For 14 crystals that contain bismuth, we calculated the formation energy and density with PBEsol, using VASP. The results are collected in the following table. No calculation is involved in the mean atomic mass. It is fixed by the formula.

| crystal | structure | formation energy (eV/atom) | mean atomic mass (u) | density (g/cm³) |
|---|---|---|---|---|
| Ag2AuBi | P-6m2 | 0.16 | 155 | 12.63 |
| SnBiSbSe4 | I-4m2 | -0.26 | 109 | 6.50 |
| Li2LaBiS4 | C2/m | -1.32 | 61 | 4.73 |
| Ge2Bi2O7 | Fd-3m | -1.56 | 61 | 8.52 |
| PdBi | NiAs type | -0.32 | 158 | 11.85 |
| NaAg2BiTe4 | I-42m | -0.09 | 120 | 5.65 |
| AlTl5Bi6 | I4/mmm | 0.05 | 192 | 10.93 |
| AuBiSe2 | P3m1 | 0.02 | 141 | 8.17 |
| AgBiTe2 | R-3m | -0.14 | 143 | 8.44 |
| Bi2IBrO2 | Pmn2_1 | -1.10 | 109 | 7.83 |
| NbBiSe4 | Cmmm | -0.32 | 103 | 6.22 |
| SrHfBi6 | P4/mmm | -0.19 | 190 | 10.80 |
| LiBiO3 | R3 | -1.17 | 53 | 6.98 |
| Ta2FeBiO8 | Cm | -2.22 | 63 | 8.23 |

Crystals with a higher mean atomic mass mostly have a higher formation energy as well. PdBi and NaAg2BiTe4 go against this tendency. With a mean atomic mass of 158 u, PdBi is above NaAg2BiTe4 (120 u), while the formation energy of PdBi, -0.32 eV/atom, is lower than that of NaAg2BiTe4, -0.09 eV/atom.